# Density and volume per atom of crystals of two elements

The density and volume per atom shown here for 12 crystals of two elements were obtained by calculation, with PBE+D3 as the method and GPAW as the program. Unlike the other columns, the mean atomic mass needs no calculation beyond the chemical formula.

```
crystal             density (g/cm³)  mean atomic mass (u)  volume per atom (Å³)
CdSe (wurtzite)                 5.6                    96                  28.5
TiSe (CsCl type)                6.7                    63                  15.8
MgB2 (P6/mmm)                   2.7                    15                   9.3
TaS2 (CdI2 type)                7.1                    82                  19.1
SnSe2 (CdI2 type)               5.7                    92                  26.9
GaAs (wurtzite)                 5.1                    72                  23.5
MoSe2 (P6_3/mmc)                6.9                    85                  20.4
SnS2 (CdI2 type)                4.4                    61                  23.2
NbRh (Pmma)                    10.5                    98                  15.4
HfS2 (CdI2 type)                6.0                    81                  22.4
TaS2 (P6_3/mmc)                 7.1                    82                  19.1
HgTe (zinc blende)              7.8                   164                  35.0
```

As a rule, though not a strict one, the crystals with a higher density are also those with a higher mean atomic mass. The tendency does not always hold. For TaS2 (CdI2 type) the density is 7.1 g/cm³, for CdSe it is 5.6 g/cm³. The mean atomic mass of TaS2 (CdI2 type) is 82 u, which is lower than the 96 u of CdSe. That CdSe is less dense than TaS2 (CdI2 type) despite its heavier atoms follows from the room they take up. The volume per atom is 28.5 Å³ for CdSe and 19.1 Å³ for TaS2 (CdI2 type), and since density is mean atomic mass divided by volume per atom, this accounts for the difference.